**Band gap and effective electron mass across crystals that contain lanthanum**

This page collects the calculated band gap and effective electron mass of 11 crystals that contain lanthanum, obtained with WC in FLEUR. Structures come from an earlier relaxation with PBE. Mean atomic masses come from the formulas, not from the calculations.

```json
[
  {"crystal": "LaAgTeSe (P2_1/c)", "band gap (eV)": 0.6, "mean atomic mass (u)": 113, "electron mass (mₑ)": 0.25},
  {"crystal": "LaAgTeS (P2_1/c)", "band gap (eV)": 0.6, "mean atomic mass (u)": 102, "electron mass (mₑ)": 0.36},
  {"crystal": "LaLuO3 (P3m1)", "band gap (eV)": 4.0, "mean atomic mass (u)": 72, "electron mass (mₑ)": 1.15},
  {"crystal": "LaClO (P4/nmm)", "band gap (eV)": 4.0, "mean atomic mass (u)": 63, "electron mass (mₑ)": 0.84},
  {"crystal": "La2AlBiO6 (R-3)", "band gap (eV)": 1.9, "mean atomic mass (u)": 61, "electron mass (mₑ)": 0.87},
  {"crystal": "La2GaInO6 (R-3)", "band gap (eV)": 3.0, "mean atomic mass (u)": 56, "electron mass (mₑ)": 0.49},
  {"crystal": "La2BeSnO6 (R-3)", "band gap (eV)": 3.7, "mean atomic mass (u)": 50, "electron mass (mₑ)": 0.70},
  {"crystal": "LiLaSn2O6 (Fm-3m)", "band gap (eV)": 1.3, "mean atomic mass (u)": 48, "electron mass (mₑ)": 0.20},
  {"crystal": "La2AlGaO6 (R-3)", "band gap (eV)": 4.3, "mean atomic mass (u)": 47, "electron mass (mₑ)": 1.86},
  {"crystal": "LaScO3 (P-3m1)", "band gap (eV)": 3.0, "mean atomic mass (u)": 46, "electron mass (mₑ)": 1.71},
  {"crystal": "LaYAl2O6 (R32)", "band gap (eV)": 4.5, "mean atomic mass (u)": 38, "electron mass (mₑ)": 1.30}
]
```

In most cases, a crystal with a larger effective electron mass also has a larger band gap. Compare LaScO3 and LaClO: the effective electron mass of LaScO3 is larger (1.71 mₑ against 0.84 mₑ), but its band gap is smaller (3.0 eV against 4.0 eV). A further exception: with 0.87 mₑ against 0.70 mₑ, La2AlBiO6 has a larger effective electron mass than La2BeSnO6, yet a smaller band gap (1.9 eV against 3.7 eV).

Whether every one of these crystals can actually be made is not settled by such calculations. Some exist only on paper.